Calculated band gap and electron affinity for films that contain oxygen

For 9 films that contain oxygen, the band gap and electron affinity were calculated with HSE06, using the unnamed code. The results are given in the following table. The crystal structures had been relaxed beforehand with a different method, LDA.

| crystal | crystal structure | film | band gap (eV) | electron affinity (eV) |
|---|---|---|---|---|
| LaYO3(001) | C2/m | 5.7 Å | 4.530 | 1.22 |
| ScInO3(0001) | R-3 | 18.9 Å | 4.713 | 2.43 |
| Sr2HfSnO6(100) | I4/m | 11.3 Å | 4.437 | 2.62 |
| LuTaO4(010) | Pc | 5.0 Å | 5.697 | 2.85 |
| CaMoO4(001) | I4_1/a | 11.1 Å | 4.806 | 3.63 |
| Ga2O3(001) | C2/m | 22.3 Å | 3.021 | 4.85 |
| CdO(10-10) | wurtzite | 15.5 Å | 1.166 | 5.10 |
| ZrTi3O8(100) | Cmmm | 9.7 Å | 3.082 | 5.30 |
| TiO2(110) | rutile | 9.6 Å | 2.977 | 5.52 |

The largest band gap in the table is that of LuTaO4(010), at 5.697 eV, and the smallest is that of CdO(10-10), at 1.166 eV. In general, the band gap is smaller where the electron affinity is larger. Against the tendency, LuTaO4(010) shows a larger electron affinity than LaYO3(001) (2.85 eV against 1.22 eV) together with a larger band gap (5.697 eV against 4.530 eV).